Summary of maximum atomic spin moment and density of states near the Fermi level for point defects in crystals that contain iron

The table below lists the maximum atomic spin moment and density of states near the Fermi level of 11 point defects in crystals that contain iron, as calculated with WC in FLEUR. All crystal structures had been relaxed with PBEsol before the present calculations were made.

| crystal | crystal structure | defect | max. spin moment of an atom (μB) | DOS within 0.4 eV of the Fermi level (states/eV per atom) |
|---|---|---|---|---|
| FePd3 | Cu3Au type | Au-doped, cell of 32 atoms | 3.3 | 1.03 |
| Fe5Co4Ni | Cmmm | 20% Mn | 3.1 | 0.83 |
| Fe4Ni7Pt5 | Cmm2 | 20% Ir | 3.0 | 1.00 |
| FeNi5Pt2 | P4/mmm | 20% Pd | 2.9 | 1.22 |
| FeCoNiPd | Pmmm | 25% Cu | 2.9 | 0.77 |
| FeNi3 | Cu3Au type | 25% Ti | 2.9 | 0.82 |
| Fe3Co2Ni | P4/mmm | 16.7% Pt | 2.9 | 0.94 |
| FeNiPt | P3m1 | 25% Cu | 2.7 | 0.97 |
| FeCo2B | Pnma | 25% Mn | 2.6 | 0.94 |
| FeCo2Ni | P4/mmm | 25% Zn | 2.6 | 1.10 |
| HfFe2 | cubic Laves | 25% Zr | 1.7 | 0.92 |

Comparing density of states near the Fermi level with maximum atomic spin moment across the table does not reveal a consistent trend. The largest maximum atomic spin moment in the table belongs to Au-doped FePd3 (3.3 μB). The smallest belongs to HfFe2 with 25% Zr (1.7 μB).